Computed ionisation energy and band gap for a set of films that contain aluminium

Here we compare 6 films that contain aluminium in terms of their ionisation energy and band gap. The values were computed with revPBE+D3(BJ), using SIESTA. Before these calculations, all structures were relaxed with PBEsol.

| crystal | crystal structure | film | ionisation energy (eV) | band gap (eV) |
|---|---|---|---|---|
| GaAlSb2(11-20) | R3m | 8.7 Å | 4.471 | 0.7 |
| AlGaInN3(100) | P2_1 | 4.9 Å | 4.773 | 0.9 |
| Al3In2As2P3(11-20) | R3m | 8.1 Å | 5.264 | 1.4 |
| AlGa2AsP2(010) | Cm | 3.9 Å | 5.359 | 1.9 |
| AlB2N3(11-20) | P3m1 | 8.2 Å | 5.123 | 2.2 |
| LiAlO2(001) | P4_12_12 | 9.4 Å | 6.226 | 4.0 |

In this set, no crystal exceeds LiAlO2(001) in band gap (4.0 eV), and none falls below GaAlSb2(11-20) (0.7 eV). The band gap and the ionisation energy broadly go together: where the band gap is larger, the ionisation energy is usually higher as well. A counterexample is provided by AlB2N3(11-20) and Al3In2As2P3(11-20). With a band gap of 2.2 eV, AlB2N3(11-20) lies above Al3In2As2P3(11-20) at 1.4 eV, but its ionisation energy, at 5.123 eV, is lower than the 5.264 eV found for Al3In2As2P3(11-20). The 3 crystals that contain gallium have a mean band gap of 1.2 eV, the others one of 2.5 eV.